## Computed volume per atom, formation energy and band gap of crystals of space group P-43m

For 7 crystals of space group P-43m, the volume per atom, formation energy and band gap were computed with Quantum ESPRESSO using LDA. The values are collected in the table below. Strictly speaking, the mean atomic mass is not an outcome of the calculations but a consequence of the composition given by the formula.

```
crystal	volume per atom (Å³)	formation energy (eV/atom)	band gap (eV)	mean atomic mass (u)
NaLiZn3Te4	26.961	-0.5053	1.0	82
GaIn3P4	23.305	-0.2472	0.8	67
TiAl3N4	10.598	-1.5820	0.0	23
K3Li5S4	21.488	-1.1421	2.8	23
Ti3SnC4	13.283	0.1587	1.2	39
Li4Zn4As3P	15.840	-0.5382	0.8	45
Cd3HgS4	24.145	-0.5614	0.5	83
```

The table shows a general tendency for the volume per atom to rise with the mean atomic mass, even if individual crystals depart from it. The tendency is not without exceptions. Thus Ti3SnC4 has a higher mean atomic mass than K3Li5S4 (39 u against 23 u), yet its volume per atom is smaller: 13.283 Å³ compared with 21.488 Å³. Within this set, NaLiZn3Te4 shows the largest volume per atom and TiAl3N4 the smallest.

Calculations with LDA tend to give band gaps smaller than the measured ones. Calculated with LDA, volumes are usually slightly below the measured values and densities slightly above them.